**Change in volume per atom and distance to the site's neighbours for a set of point defects in crystals that contain silicon**

The table below lists the change in volume per atom and distance to the site's neighbours of 16 point defects in crystals that contain silicon, as calculated with PBEsol in VASP 6.6.1.

| crystal | crystal structure | defect | change in volume (%) | mean distance to neighbours (Å) |
|---|---|---|---|---|
| SiGe2Sn | Pmm2 | 25% P | 0.318 | 2.5402 |
| Si7Sn3 | I-4m2 | 16.7% Al | -1.842 | 2.6315 |
| WMoSi4 | Cmme | 12.5% Ge | 1.455 | 2.6364 |
| PdPtSi2 | Pmc2_1 | 25% Ge | 2.339 | 2.6384 |
| SiO2 | P1 | 12.5% Bi | 0.826 | 2.1120 |
| SiGe | R-3m | 25% Al, −1% biaxial strain in the (0001) plane | 3.142 | 2.4820 |
| SiC | R3m | Al-doped, cell of 40 atoms | 0.809 | 1.9770 |
| CaSi2 | R-3m | 12.5% Sb, −1.2% biaxial strain in the (0001) plane | 2.051 | 2.5949 |
| ZnSiO3 | R3m | 8.33% N | 0.067 | 1.8057 |
| TiPtSi | Pnma | 25% As | 1.591 | 2.6181 |
| ZnHgSiSe4 | I-4 | Bi-doped, cell of 35 atoms | 2.578 | 2.7346 |
| AlCuSi2O6 | C2/c | Hg-doped, cell of 40 atoms | -5.587 | 2.2960 |
| PdPt3Si4 | Amm2 | 8.33% Co | -1.537 | 2.3819 |
| Sc5Si3 | P6_3/mcm | 5% Ti | -1.301 | 2.7433 |
| TaWSi2Ge2 | Amm2 | Ga-doped, cell of 36 atoms | 0.057 | 2.6974 |
| Si2Sn | P3m1 | 12.5% Al | 1.196 | 2.6248 |

No clear tendency links the distance to the site's neighbours with the change in volume per atom in this set of crystals.